Here you'll find 12 point defects in crystals that contain niobium. For each, the change in volume per atom and substitution energy were calculated with LDA in VASP.

| crystal | crystal structure | defect | change in volume (%) | substitution energy (eV) |
|---|---|---|---|---|
| TaNbO5 | Pm | Br-doped, cell of 28 atoms | 0.295 | 4.10 |
| TaNbC2 | R-3m | Cr-doped, cell of 28 atoms | -1.434 | 2.04 |
| ScNbCo2Sb2 | R3m | Ti-doped, cell of 24 atoms | -1.006 | 1.06 |
| Ta2Nb2AsP3 | C2 | W-doped, cell of 32 atoms | -0.558 | 1.04 |
| TiTaNbC3 | P3m1 | V-doped, cell of 24 atoms | -1.641 | 0.63 |
| Ta3Nb2 | C2/m | Pb-doped, cell of 25 atoms | 1.156 | 0.41 |
| NbAl3 | I4/mmm | Hf-doped, cell of 36 atoms | 0.858 | 0.24 |
| Nb | bcc | Ta-doped, cell of 32 atoms | 0.037 | -0.02 |
| TaNbP2 | Imm2 | S-doped, +0.5% biaxial strain in the (010) plane, cell of 36 atoms | -0.274 | -0.52 |
| TiNbAl2Ru4 | P4/mmm | Si-doped, cell of 32 atoms | -0.447 | -0.57 |
| Nb3B2 | P4/mbm | P-doped, cell of 30 atoms | 1.658 | -0.61 |
| Li2NbBiO6 | R3 | Sn-doped, cell of 40 atoms | -1.074 | -0.71 |

The change in volume per atom ranges from -1.641 % for V-doped TiTaNbC3 up to 1.658 % for P-doped Nb3B2. The change in volume per atom doesn't follow the substitution energy in any obvious pattern across this table. All defects here are neutral. Their energies refer to atoms exchanged with the pure elements.